**Computed electronic permittivity and shear modulus across crystals of space group C2**

The following table gathers 8 crystals of space group C2, together with their electronic permittivity and shear modulus as calculated at the PBE level in VASP 6.6.1.

| crystal | electronic relative permittivity | shear modulus (GPa) |
|---|---|---|
| MgSi2SnO7 | 3.21 | 68 |
| ScInSi2O7 | 3.53 | 66 |
| Si3CO8 | 2.53 | 51 |
| AlGaN2O8 | 2.99 | 32 |
| Si2SnO6 | 2.75 | 24 |
| SiO2 | 2.04 | 21 |
| Ge2SnO6 | 3.29 | 17 |
| Mg2Se3C2O3 | 3.84 | 7 |

Of all the crystals here, MgSi2SnO7 has the highest shear modulus (68 GPa), while Mg2Se3C2O3 has the lowest (7 GPa). A plot of the electronic permittivity against the shear modulus would show the points scattered without a clear trend. A mean shear modulus of 46 GPa is found for the 5 crystals that contain silicon, against 19 GPa for all the others.